# Calculated density and density of states near the Fermi level for crystals that contain oxygen

For 7 crystals that contain oxygen, the density and density of states near the Fermi level were calculated with LDA using the unnamed code, and the results are given below. The column for mean atomic mass follows from the formula of each crystal and does not depend on the calculations. The densities from LDA are usually slightly too high, because the volumes it gives are slightly smaller than measured.

```
crystal    structure  density (g/cm³)  DOS within 0.2 eV of the Fermi level (states/eV per atom)  mean atomic mass (u)
ScTiO3          R-3c              4.5                                                      0.599                    28
SrEuTi2O6      I-42m              6.3                                                      0.561                    43
RuO2          rutile              7.3                                                      0.554                    44
Cu2SeO            C2              6.5                                                      0.414                    56
Ba2TiMoO6      Fm-3m              6.9                                                      0.309                    51
Sr2TiTaO6     P4/mmm              6.9                                                      0.194                    50
In2CdGeO6      P-6m2              6.7                                                      0.086                    51
```

The density of states near the Fermi level and the mean atomic mass tend to move in opposite directions: a higher density of states near the Fermi level usually goes with a lower mean atomic mass. Cu2SeO goes against this tendency: its density of states near the Fermi level is higher than that of Sr2TiTaO6 (0.414 states/eV per atom against 0.194 states/eV per atom), yet its mean atomic mass is higher (56 u against 50 u).